Calculated change in volume per atom, maximum atomic spin moment and distance to the site's neighbours for 7 point defects in crystals that contain nickel. Method PBE, program unnamed.

```
crystal    crystal structure                                                                defect  change in volume (%)  max. spin moment of an atom (μB)  mean distance to neighbours (Å)
FeNi5O6                 C2/m                                            Cu-doped, cell of 24 atoms                   0.2                              3.60                            2.190
Co2Ni2Ru                R-3m                                                              12.5% Mn                   0.7                              2.82                            2.571
MnNiP                  P-62m                                            As-doped, cell of 27 atoms                   1.5                              2.40                            2.469
Ti2MnNiO6                 R3                                            Au-doped, cell of 40 atoms                   1.9                              3.74                            2.522
AlNi                    R-3m  Fe-doped, +1.6% biaxial strain in the (0001) plane, cell of 32 atoms                   0.2                              1.89                            2.646
Ti2CoNiO6                 R3                                            Fe-doped, cell of 40 atoms                   0.1                              3.49                            2.088
Al2NiCu                   Cm                                                                25% Fe                  -1.0                              1.15                            2.673
```

Where the distance to the site's neighbours is larger, the maximum atomic spin moment is mostly smaller. Au-doped Ti2MnNiO6 and Fe-doped Ti2CoNiO6 go against the trend. Distance to the site's neighbours: 2.522 Å and 2.088 Å. Maximum atomic spin moment: 3.74 μB and 3.49 μB, so the maximum atomic spin moment of Au-doped Ti2MnNiO6 is larger. Range of distance to the site's neighbours: from 2.088 Å for Fe-doped Ti2CoNiO6 to 2.673 Å for Al2NiCu with 25% Fe.